The table lists the maximum shift of a host atom, outward shift of the neighbours and defect formation energy of 10 point defects in crystals that contain silicon, calculated with PET-MAD-S 1.6 in UPET.

| crystal | crystal structure | defect | max. shift of a host atom (Å) | mean outward shift of neighbours (Å) | defect formation energy (eV) |
|---|---|---|---|---|---|
| Sc4Ir7Si6 | Im-3m | Si vacancy, cell of 33 atoms | 0.2 | 0.035 | 3.150 |
| Si2Sn | Imm2 | Si vacancy (next to 2 Si and 2 Sn), cell of 29 atoms | 0.4 | -0.200 | 2.753 |
| Ti3Co3SiGe2 | P-6 | Ge vacancy (next to 6 Co and 3 Ti), cell of 26 atoms | 0.6 | -0.238 | 2.469 |
| TiSi2 | Fddd | Ti-on-Si antisite, cell of 36 atoms | 0.2 | 0.034 | 2.195 |
| Nb2Mo2Si5Ge3 | Amm2 | Ge vacancy (site 3 of 3), cell of 35 atoms | 0.1 | -0.026 | 2.102 |
| NbPd2MoSi2 | Pmn2_1 | Pd vacancy (site 1 of 2), cell of 23 atoms | 0.2 | -0.129 | 1.604 |
| W2Si3Ge | Cmmm | Si vacancy (next to 2 Ge, 3 Si and 5 W), cell of 23 atoms | 0.2 | -0.039 | 1.553 |
| Ba3Al2Si2 | Immm | Al-on-Si antisite, cell of 35 atoms | 0.1 | 0.056 | 0.860 |
| Ti2TaNbSi8 | Cm | Si vacancy (site 5 of 6), cell of 23 atoms | 0.2 | -0.057 | 0.111 |
| SiGe3 | R3m | Ge-on-Si antisite, cell of 28 atoms | 0.0 | 0.046 | -0.003 |

Of all entries, the Al-on-Si antisite in Ba3Al2Si2 has the largest outward shift of the neighbours (0.056 Å) and the Ge vacancy in Ti3Co3SiGe2 the smallest outward shift of the neighbours (-0.238 Å). Maximum shift of a host atom and outward shift of the neighbours mostly run opposite: a larger maximum shift of a host atom usually comes with a smaller outward shift of the neighbours. The Si vacancy in Sc4Ir7Si6 and the Ge vacancy in Nb2Mo2Si5Ge3 are an exception. With 0.2 Å against 0.1 Å, the Si vacancy in Sc4Ir7Si6 has the larger maximum shift of a host atom, yet its outward shift of the neighbours of 0.035 Å is larger than the -0.026 Å of the Ge vacancy in Nb2Mo2Si5Ge3.

The energies given are for neutral defects whose atoms are exchanged with the pure elements.